Crystals that contain germanium: formation energies

Calculation setup: PBE, code CP2K 2026.2. The table gives formation energies for 9 crystals that contain germanium. The mean atomic mass is not a calculated result. It follows directly from the formula.

| crystal | mean atomic mass (u) | formation energy (eV/atom) |
|---|---|---|
| RuOs3GeSn3 (P1) | 138 | 0.44 |
| PdPtGe2 (Pmc2_1) | 112 | -0.44 |
| ZrPtGe2 (Pmn2_1) | 108 | -0.56 |
| Ru4SiGe3 (R3) | 81 | -0.30 |
| ZrTiGe2 (Pmmn) | 71 | -0.54 |
| CdCo6Ge6 (P6/mmm) | 69 | -0.07 |
| CoNi2Ge6 (Immm) | 68 | -0.12 |
| CoNi2Si3Ge3 (Imm2) | 53 | -0.20 |
| SiGeO4 (F222) | 27 | -2.17 |

The highest formation energy in the table belongs to RuOs3GeSn3 (0.44 eV/atom), the lowest to SiGeO4 (-2.17 eV/atom). There is no discernible trend of formation energy with mean atomic mass among these entries. The 3 crystals that contain silicon have a mean formation energy of -0.89 eV/atom, the rest a mean of -0.22 eV/atom.